Maximum zone-centre phonon frequency without LO shift, elastic constant C11 and elastic constant C44 for crystals of space group P4/mmm

Calculations with SevenNet-0 in SevenNet gave the maximum zone-centre phonon frequency without LO shift, elastic constant C11 and elastic constant C44 shown here. The set covers 9 crystals of space group P4/mmm. Mean atomic mass is a property of the formula, not an output of the calculations.

```
crystal     max. phonon at Γ, no LO shift (cm⁻¹)  C11 (GPa)  mean atomic mass (u)  C44 (GPa)
TaCo2Ir                                   186.23        337                 122.8         72
Ba2ZrRuO6                                 620.76        255                  56.3         68
Al2CuIr                                   255.27        242                  77.4         40
HfNbRu2Mo4                                196.31        278                 107.2         38
NbCo2Ru                                   198.85        298                  78.0         76
ZrHfCN                                    507.27        410                  73.9        107
Al4CuRu                                   279.48        130                  45.4         25
TaRhRu2                                   154.11        328                 121.5         34
LuScAl2O6                                 880.22        408                  37.0         74
```

In most cases, where the elastic constant C11 is higher, the elastic constant C44 is higher. Compare TaRhRu2 and Ba2ZrRuO6. TaRhRu2 has the higher elastic constant C11, 328 GPa against 255 GPa. Its elastic constant C44, 34 GPa, is still lower than the 68 GPa of Ba2ZrRuO6. Some of these crystals exist only on paper. Whether all of them can be made is not shown by calculations like these.